Listed here are 8 films that contain arsenic, each with its work function and density of states near the Fermi level as calculated in the unnamed plane-wave code at the HSE06 level. The geometries were taken from an earlier relaxation with PBEsol.

```
crystal	crystal structure	film	work function (eV)	DOS within 0.2 eV of the Fermi level (states/eV per atom)
Ba2CoPdAs2(11-20)	–	9 Å, Co at the surface	3.130	0.319
BaPdAs(11-20)	–	9 Å, Pd at the surface	3.271	0.363
Ba2PdPtAs2(11-20)	–	9 Å, Pt at the surface	3.433	0.624
SrPdAs(11-20)	P6_3/mmc	8.5 Å	3.774	0.342
BaCu4As2(10-10)	R-3m	6.0 Å	3.449	0.249
Ba2NiPdAs2(11-20)	–	9 Å, Ni at the surface	3.122	0.602
Hf2AsP(11-20)	P6_3/mmc	5.5 Å	3.954	0.285
W2Ge3As(101)	–	12 Å, As at the surface	4.829	0.222
```

The density of states near the Fermi level ranges from 0.222 states/eV per atom for W2Ge3As(101) up to 0.624 states/eV per atom for Ba2PdPtAs2(11-20). As a rule of thumb for this table, a larger work function goes along with a lower density of states near the Fermi level, though not in every case. The tendency does not hold for Ba2PdPtAs2(11-20) and Ba2CoPdAs2(11-20). Although the work function of Ba2PdPtAs2(11-20) is larger (3.433 eV against 3.130 eV), its density of states near the Fermi level is higher than that of Ba2CoPdAs2(11-20) (0.624 states/eV per atom against 0.319 states/eV per atom). A similar work function does not guarantee a similar density of states near the Fermi level, as Ba2PdPtAs2(11-20) and BaCu4As2(10-10) show. Their work function values are 3.433 eV and 3.449 eV, but their density of states near the Fermi level values are 0.624 states/eV per atom and 0.249 states/eV per atom. Splitting the table helps here: the 5 crystals that contain palladium reach a mean density of states near the Fermi level of 0.450 states/eV per atom, and the remaining ones 0.252 states/eV per atom.